On the effective hole mass and mean nearest-neighbour distance of crystals that contain hafnium

The following table holds calculated effective hole mass and mean nearest-neighbour distance for 12 crystals that contain hafnium. The calculations used LAK and were run in VASP 6.6.1.

```
crystal                hole mass (mₑ)  mean nearest-neighbour distance (Å)
HfAlAu (half-Heusler)            0.84                                 2.72
HfZnP2 (R3m)                     0.60                                 2.46
KLaHf2O6 (I-42m)                 1.38                                 2.19
ZrHfPb2O6 (I4mm)                 0.64                                 2.14
KYHf2O6 (Amm2)                   1.61                                 2.14
HfGeO4 (R-3m)                    0.98                                 2.11
HfTiPb2O6 (R3m)                  0.71                                 2.07
CaHfAl2O6 (P4/mmm)               0.85                                 1.97
HfGe2SnO8 (Cmm2)                 1.71                                 1.94
Li8HfO6 (R-3)                    1.39                                 1.93
HfTiSi2O8 (Immm)                 1.76                                 1.84
HfSi2SnO8 (I-4m2)                2.23                                 1.71
```

No crystal here exceeds HfSi2SnO8 in effective hole mass, and none falls below HfZnP2. On the whole, a larger mean nearest-neighbour distance goes with a smaller effective hole mass. The tendency does not hold for KLaHf2O6 and HfTiPb2O6. Although KLaHf2O6 has a larger mean nearest-neighbour distance (2.19 Å, compared with 2.07 Å), its effective hole mass is larger: 1.38 mₑ against 0.71 mₑ. The comparison of KYHf2O6 with CaHfAl2O6 gives one more exception. The mean nearest-neighbour distance is larger for KYHf2O6 (2.14 Å) than for CaHfAl2O6 (1.97 Å), whereas KYHf2O6's effective hole mass of 1.61 mₑ is larger than the 0.85 mₑ found for CaHfAl2O6. A nearly equal mean nearest-neighbour distance, 1.97 Å for CaHfAl2O6 and 1.94 Å for HfGe2SnO8, does not mean a similar effective hole mass. The values are 0.85 mₑ and 1.71 mₑ.